Density and lattice parameter a for crystals of space group I4/mmm that contain nitrogen: calculated values

Here we have 10 crystals of space group I4/mmm that contain nitrogen. Their density and lattice parameter a were computed with PW91, using SIESTA 5.4.2.

| crystal | density (g/cm³) | a (Å) |
|---|---|---|
| Zr2TiN3 | 6.56 | 3.192 |
| Sr2ZnN2 | 4.64 | 3.856 |
| HfNb2N3 | 9.96 | 3.159 |
| Zr2HfN3 | 9.24 | 3.243 |
| Sc3In2N5 | 5.90 | 3.255 |
| Sr2HgN2 | 6.59 | 3.853 |
| Y2Sc3N5 | 4.91 | 3.330 |
| HfTi2N3 | 8.34 | 3.093 |
| YSc2N3 | 4.81 | 3.309 |
| Sr2CaN2 | 3.60 | 3.829 |

The largest lattice parameter a in the table belongs to Sr2ZnN2 (3.856 Å), the smallest to HfTi2N3 (3.093 Å). There is a clear tendency in the table for a larger lattice parameter a to come with a lower density. The tendency does not hold for Sr2HgN2 and YSc2N3. The lattice parameter a is 3.853 Å for Sr2HgN2 and 3.309 Å for YSc2N3, while the density is 6.59 g/cm³ and 4.81 g/cm³ respectively, so the density of Sr2HgN2 is higher. With lattice parameters a of 3.243 Å and 3.255 Å, Zr2HfN3 and Sc3In2N5 are almost alike in this respect, yet their densities differ clearly (9.24 g/cm³ and 5.90 g/cm³). The 3 crystals that contain strontium have a mean lattice parameter a of 3.846 Å, and the others one of 3.226 Å.